The table below holds calculated values of change in volume per atom, substitution energy and distance to the site's neighbours for 14 zirconium-doped crystals. All of them come from PET-OMat-S runs in UPET.

| crystal | crystal structure | defect | change in volume (%) | substitution energy (eV) | mean distance to neighbours (Å) |
|---|---|---|---|---|---|
| In2O3 | R-3c | Zr-doped, cell of 30 atoms | 0.61 | −4.46 | 2.146 |
| InN | rock salt | Zr-doped, cell of 32 atoms | 0.34 | −3.93 | 2.289 |
| WSiGe | Pmmn | Zr-doped, cell of 24 atoms | 2.34 | −0.92 | 2.763 |
| Ta2Nb3C5 | R-3m | Zr-doped, cell of 40 atoms | 0.69 | −0.79 | 2.288 |
| MgTi2CdO6 | R3 | Zr-doped, cell of 40 atoms | 1.75 | −0.73 | 2.109 |
| HfZn2 | cubic Laves | Zr-doped, cell of 24 atoms | 0.34 | −0.24 | 3.088 |
| Hf3Ge2 | P4/mbm | Zr-doped, cell of 30 atoms | 0.19 | −0.17 | 2.806 |
| TiSe | NiAs type | Zr-doped, cell of 36 atoms | 1.09 | −0.15 | 2.674 |
| TiFeSb | half-Heusler | Zr-doped, cell of 24 atoms | 1.46 | −0.04 | 2.631 |
| HfTi3CN | Amm2 | Zr-doped, cell of 24 atoms | 0.32 | 0.13 | 2.265 |
| HfIr3 | Cu3Au type | Zr-doped, cell of 32 atoms | 0.11 | 0.22 | 2.810 |
| HfO2 | P2_1/c | Zr-doped, cell of 24 atoms | 0.38 | 0.33 | 2.169 |
| Ti4C3N | Pm-3m | Zr-doped, cell of 32 atoms | 1.85 | 0.40 | 2.225 |
| TaV4Cr | F-43m | Zr-doped, cell of 24 atoms | 1.19 | 0.56 | 2.971 |

Knowing the distance to the site's neighbours tells us little about the substitution energy here. Compare Zr-doped InN and Zr-doped HfTi3CN: similar distances to the site's neighbours (2.289 Å, 2.265 Å), clearly different substitution energies (−3.93 eV, 0.13 eV). Of all entries, Zr-doped TaV4Cr reaches the highest substitution energy (0.56 eV), while Zr-doped In2O3 stays at the lowest (−4.46 eV).

The defect energies are for neutral defects, with atoms exchanged with the pure elements.